The table below lists the substitution energy, distance to the site's neighbours and change in volume per atom of 10 nitrogen-doped crystals that contain sulfur, all calculated with MACE-MPA-0 in MACE.

```
crystal    crystal structure                                                              defect  substitution energy (eV)  mean distance to neighbours (Å)  change in volume (%)
PtS                 P4_2/mmc  N-doped, +1.5% biaxial strain in the (001) plane, cell of 32 atoms                      3.10                            2.149                  −1.3
AgSbS                   Pnma                                           N-doped, cell of 24 atoms                      2.35                            2.167                  −3.0
ZnGa2S4                  I-4                                           N-doped, cell of 35 atoms                      2.39                            1.908                  −1.8
Ag2S                    Cmcm                                           N-doped, cell of 24 atoms                      2.77                            2.151                  −4.0
Sn2TeS3                 Ima2                                           N-doped, cell of 24 atoms                      2.34                            2.166                  −4.1
PdS                   P4_2/m                                           N-doped, cell of 32 atoms                      3.32                            2.122                  −2.6
SrS                rock salt                                           N-doped, cell of 54 atoms                      3.76                            2.774                  −0.7
OsS2                    Pa-3                                           N-doped, cell of 48 atoms                      3.07                            2.234                  −1.0
Cu3AsS4                I-42m                                           N-doped, cell of 32 atoms                      1.67                            1.915                  −3.5
Be3CdSe3S                R3m                                           N-doped, cell of 32 atoms                      0.97                            1.661                  −3.3
```

N-doped SrS has the largest change in volume per atom in the table, −0.7 %, while N-doped Sn2TeS3 has the smallest, −4.1 %. Crystals with a larger change in volume per atom mostly have a higher substitution energy as well. Compare N-doped AgSbS with N-doped Ag2S. The change in volume per atom is larger for N-doped AgSbS, −3.0 % against −4.0 %, and still the substitution energy of N-doped AgSbS is lower: 2.35 eV against 2.77 eV. Another exception involves N-doped OsS2 and N-doped PdS. The change in volume per atom of N-doped OsS2 is larger, at −1.0 % compared with −2.6 %, but its substitution energy is lower: 3.07 eV versus 3.32 eV. The defects are neutral, and their energies refer to atoms exchanged with the pure elements.